For this report, the shear modulus, bulk modulus and minimum optical phonon frequency of 7 crystals of space group Pmmm were calculated with PET-OMat-S using UPET, and the results are collected in the following table.

```
crystal,shear modulus (GPa),bulk modulus (GPa),min. optical phonon at Γ (cm⁻¹)
ZrAlB4,126.6,187.15,109.58
FeNiPdRh,83.3,158.18,132.05
Cr3GeO8,81.7,199.91,113.13
ErHfC4,73.7,166.17,-132.16
TiAlCoNi,58.4,154.65,136.69
HfTi2VSi4,47.4,133.12,-38.69
Pb4TeSe2S,21.6,44.43,-59.36
```

The two ends of the range of bulk modulus are Cr3GeO8, with the highest bulk modulus of 199.91 GPa, and Pb4TeSe2S, with the lowest bulk modulus of 44.43 GPa. Crystals with a higher shear modulus tend to have a higher bulk modulus as well, although this is a general tendency and not a strict rule. An example that breaks the trend is ZrAlB4, whose shear modulus of 126.6 GPa is higher than the 81.7 GPa of Cr3GeO8, but whose bulk modulus of 187.15 GPa is lower than the 199.91 GPa of Cr3GeO8.

In the table, a negative frequency stands for an imaginary one, which means that the structure is not stable in this form.